Sheets that contain tellurium: minimum direct gap, layer spacing and ionisation energy

This table summarizes minimum direct gap, layer spacing and ionisation energy of 8 sheets that contain tellurium, as computed at the rev-vdW-DF2 level with VASP.

| crystal | form | minimum direct gap (eV) | layer spacing (Å) | ionisation energy (eV) |
|---|---|---|---|---|
| GaBi2SbTe6 | 2 layers | 0.46 | 10.299 | 5.17 |
| Bi2Te3 | 3 layers | 0.45 | 10.297 | 5.19 |
| MoTe2 | turned 180°, Te over Mo | 1.08 | 7.035 | 5.03 |
| SnSb2Te4 | 2 layers | 0.35 | 13.889 | 4.87 |
| BiSb3Te2Se4 | 3 layers | 0.41 | 9.768 | 5.45 |
| Sb6Te7Se2 | 2 layers | 0.41 | 10.099 | 5.06 |
| WMoTe4 | 2 layers | 1.02 | 7.038 | 4.97 |
| In2Te5 | 2 layers | 1.07 | 6.777 | 5.15 |

Layer spacings range from 6.777 Å for In2Te5 to 13.889 Å for SnSb2Te4. In general, layer spacing falls as minimum direct gap rises in this set.

Compared with BiSb3Te2Se4, GaBi2SbTe6 has a larger minimum direct gap (0.46 eV versus 0.41 eV) and yet a larger layer spacing (10.299 Å versus 9.768 Å). Among the 4 crystals that contain antimony, the mean layer spacing is 11.014 Å. For all others it is 7.787 Å.